**On the elastic constant C12, Young's modulus, effective electron mass and refractive index of crystals that contain rubidium**

The table lists elastic constant C12, Young's modulus, effective electron mass and refractive index for 12 crystals that contain rubidium, calculated with PBE in Quantum ESPRESSO.

| crystal | structure | C12 (GPa) | Young's modulus (GPa) | electron mass (mₑ) | long-wavelength refractive index |
|---|---|---|---|---|---|
| RbScCdN2 | P-4m2 | 56.1 | 46 | 0.25 | 2.395 |
| CsRbSnBr6 | F-43m | 6.2 | 11 | 0.42 | 1.810 |
| RbKCd2F6 | Fm-3m | 31.1 | 58 | 0.44 | 1.535 |
| CsRbClF | P4mm | 11.8 | 15 | 0.47 | 1.476 |
| RbMgF3 | cubic perovskite | 41.9 | 102 | 0.47 | 1.479 |
| RbH | rock salt | 5.0 | 21 | 0.49 | 1.676 |
| RbKMg2F6 | Fm-3m | 40.6 | 104 | 0.50 | 1.458 |
| CsRbH2 | P4/mmm | 6.4 | 18 | 0.50 | 1.708 |
| RbKH2 | P4/mmm | 7.3 | 23 | 0.52 | 1.664 |
| RbKCa2F6 | Fm-3m | 20.2 | 66 | 0.54 | 1.440 |
| RbLiH2 | P4/mmm | 9.3 | 29 | 0.59 | 1.808 |
| CsRbSnCl6 | F-43m | 6.8 | 12 | 0.62 | 1.657 |

The Young's modulus spans from 11 GPa for CsRbSnBr6 to 104 GPa for RbKMg2F6. Broadly, a crystal with a higher elastic constant C12 also has a higher Young's modulus. This does not hold for CsRbSnCl6 and RbH. Although CsRbSnCl6 has the higher elastic constant C12 (6.8 GPa against 5.0 GPa), its Young's modulus of 12 GPa is lower than the 21 GPa of RbH. The 5 crystals that contain fluorine have a mean Young's modulus of 69 GPa, the others one of 23 GPa.